Calculated change in volume per atom and distance to the site's neighbours of point defects in crystals that contain oxygen

Calculations with PET-OMat-S in UPET 0.3.1 provide the change in volume per atom and distance to the site's neighbours of the 12 point defects in crystals that contain oxygen gathered in the table below.

| crystal | crystal structure | defect | change in volume (%) | mean distance to neighbours (Å) |
|---|---|---|---|---|
| CdO | zinc blende | In-doped, cell of 32 atoms | −0.1 | 2.113 |
| NbVO5 | Cc | 3.33% N | 0.2 | 1.843 |
| TiWO5 | Cc | Ta-doped, cell of 28 atoms | 0.9 | 1.996 |
| HfGeO4 | Cmmm | 12.5% N | 1.3 | 2.063 |
| SiO2 | rutile | V-doped, cell of 48 atoms | 1.7 | 1.909 |
| Hf2GeO6 | C222 | 16.7% N | 2.0 | 2.039 |
| BiFeO3 | R3c | As-doped, cell of 40 atoms | 2.3 | 2.159 |
| ZrSiO4 | I4_1/amd | Cl-doped, cell of 36 atoms | 3.1 | 2.070 |
| Mg2ZnCdO4 | P4mm | Ga-doped, cell of 32 atoms | 3.4 | 2.027 |
| GaInO3 | P6_3/mmc | Cd-doped, cell of 30 atoms | 3.7 | 2.213 |
| MnCdO2 | R-3m | Bi-doped, cell of 28 atoms | 4.0 | 2.381 |
| BaSr2MgGe2O8 | P-3m1 | P-doped, cell of 28 atoms | 4.3 | 2.179 |

Comparing the distance to the site's neighbours with the change in volume per atom, one finds that the two mostly rise together, a larger distance to the site's neighbours going with a larger change in volume per atom in most of the table. A departure from this tendency is seen for In-doped CdO and V-doped SiO2. Of the two, In-doped CdO has the larger distance to the site's neighbours, 2.113 Å compared with 1.909 Å, whereas its change in volume per atom, −0.1 %, is smaller than the 1.7 % of V-doped SiO2. As-doped BiFeO3 and P-doped BaSr2MgGe2O8 have nearly the same distance to the site's neighbours, 2.159 Å and 2.179 Å, but their changes in volume per atom differ clearly, at 2.3 % and 4.3 %.